# Crystals of space group Cm: band gaps

Using GPAW with revPBE, we computed the band gaps of 13 crystals of space group Cm. The table summarizes the results. Before these calculations, the crystal structures were relaxed with PBEsol. The mean atomic mass is not a calculated result but follows from the formula.

```
crystal        band gap (eV)  mean atomic mass (u)
ScAl2GaO6               3.89                  26.5
ZrTi3S4O4               1.07                  35.6
Sc3GaInN5               1.11                  38.9
Ga5BP6                  1.25                  45.4
Ge2SnC3                 1.41                  50.0
Li4AsP3Se8              0.00                  51.7
GaInN2                  0.56                  53.1
In3Cu5O4                0.00                  60.5
Ga5InAs3P3              0.83                  65.1
GaAlSb2                 0.41                  85.1
Ge3Sn3Te3SeS2           0.21                  91.7
Cd6TeSe4S               0.58                  95.8
La2Ga3In9               0.00                 108.6
```

For the 3 crystals that contain oxygen, the mean band gap is 1.65 eV, compared with 0.64 eV for all other entries. Crystals with a larger band gap tend to have a lower mean atomic mass. Compare Cd6TeSe4S and Li4AsP3Se8: Cd6TeSe4S has the larger band gap, 0.58 eV against 0.00 eV, yet its mean atomic mass of 95.8 u is higher than the 51.7 u found for Li4AsP3Se8. Compared with measurement, band gaps from revPBE are usually too small.